**Calculated shear modulus and bulk modulus for crystals that contain tin**

The table lists the shear modulus and bulk modulus of 11 crystals that contain tin, calculated with SevenNet-0 in SevenNet.

```
crystal     structure  shear modulus (GPa)  bulk modulus (GPa)
Si2GeSnO8        C2/m                  133              240.07
Si2GeSnO8        Pmmm                  125              235.58
SnO2           rutile                   77              167.82
Ba3Al2SnO8         Cm                   47               65.50
ZnGeSnO4         Imma                   37              116.88
Ca6GeSnO2       Fm-3m                   32               55.13
CoNiCu4Sn2       C2/m                   30              131.30
SrCaPd8Sn4       I422                   17              106.59
CuAg11Sn4          Pm                   11               74.33
CuAu5Sn6        P-3m1                   10               69.55
Li3ZnSn           R3m                    9               37.27
```

The bulk modulus is highest for Si2GeSnO8 (C2/m) (240.07 GPa) and lowest for Li3ZnSn (37.27 GPa). As a rule, a higher shear modulus goes with a higher bulk modulus in this table. Ba3Al2SnO8 runs against this: its shear modulus is higher than that of CoNiCu4Sn2 (47 GPa against 30 GPa), but its bulk modulus is lower (65.50 GPa against 131.30 GPa). Mean bulk modulus: 161.91 GPa for the 4 crystals that contain germanium, 93.19 GPa for the rest.